# Crystals of space group Pm that contain nitrogen compared by band gap and density

This table covers 16 crystals of space group Pm that contain nitrogen. For each, it gives the band gap and density, calculated with r2SCAN in the unnamed plane-wave code.

| crystal | band gap (eV) | density (g/cm³) |
|---|---|---|
| AlIn5Sb4N2 | 0.0 | 5.870 |
| AlGaIn2N4 | 1.3 | 6.081 |
| Nb2CN | 0.0 | 7.953 |
| ZrSi2N4 | 2.5 | 3.969 |
| Ta3Al3N8 | 1.8 | 6.576 |
| Sc4AlGaIn4N10 | 2.2 | 6.394 |
| AlGaBN3 | 3.2 | 4.554 |
| Al5Ga3N8 | 3.8 | 4.396 |
| ScAlB2N4 | 2.6 | 3.518 |
| GaAl3N4 | 4.1 | 4.029 |
| TaWCN | 0.0 | 15.182 |
| HfSi4GeN8 | 3.3 | 4.819 |
| ZrSi4GeN8 | 3.0 | 3.916 |
| Ta2NbCN2 | 0.0 | 11.734 |
| TiSi4GeN8 | 2.4 | 3.632 |
| HfW2MoN4 | 0.0 | 13.781 |

Density and band gap mostly run in opposite directions. A higher density usually comes with a smaller band gap. Compare HfSi4GeN8 with TiSi4GeN8. The density of HfSi4GeN8 is higher, at 4.819 g/cm³ against 3.632 g/cm³. But its band gap is larger, at 3.3 eV against 2.4 eV. Al5Ga3N8 and ScAlB2N4 also break the trend. Al5Ga3N8 has the higher density (4.396 g/cm³ vs. 3.518 g/cm³), yet its band gap is larger than that of ScAlB2N4 (3.8 eV vs. 2.6 eV). In the series TiSi4GeN8 3.632 g/cm³, ZrSi4GeN8 3.916 g/cm³, HfSi4GeN8 4.819 g/cm³, one element moves down its group. The density rises at each step. The 3 crystals that contain carbon have a mean density of 11.623 g/cm³. The others have a mean of 5.503 g/cm³.

These calculations do not show whether all of these crystals can be made. Some exist only on paper.